Using FLEUR MaX-R8.1 with PBE, we calculated the density of states near the Fermi level and Fermi velocity of 13 crystals with the Heusler structure. The table summarizes the values. Structural relaxation was done in advance with r2SCAN, and these calculations start from the relaxed structures. The mean atomic mass column follows from the chemical formula and does not depend on the calculations.

| crystal | mean atomic mass (u) | DOS within 0.2 eV of the Fermi level (states/eV per atom) | mean Fermi velocity (×10⁵ m/s) |
|---|---|---|---|
| MgAg2Au | 109.3 | 0.296 | 12.4 |
| TiTaMo2 | 105.2 | 1.204 | 4.9 |
| TiTaNb2 | 103.7 | 1.868 | 4.0 |
| ScCd2Ru | 92.7 | 1.156 | 3.1 |
| TiTaCu2 | 89.0 | 1.149 | 2.1 |
| MgInAg2 | 88.7 | 0.208 | 14.0 |
| MgCdAg2 | 88.1 | 0.266 | 13.7 |
| AlCuRu2 | 73.2 | 1.218 | 3.6 |
| ScRuGe2 | 72.8 | 0.563 | 4.2 |
| ScGa2Ru | 71.4 | 0.429 | 5.3 |
| ScZn2Ru | 69.2 | 1.062 | 3.4 |
| MgAlAg2 | 66.8 | 0.208 | 13.1 |
| LiMg2Ag | 40.9 | 0.339 | 10.4 |

Averaged over the 3 crystals that contain tantalum, the density of states near the Fermi level is 1.407 states/eV per atom, compared with 0.575 states/eV per atom for the rest. In most cases, a higher Fermi velocity goes together with a lower density of states near the Fermi level. Comparing TiTaNb2 with TiTaCu2 shows an exception. The Fermi velocity of TiTaNb2 is higher (4.0 ×10⁵ m/s against 2.1 ×10⁵ m/s), while its density of states near the Fermi level is higher (1.868 states/eV per atom against 1.149 states/eV per atom).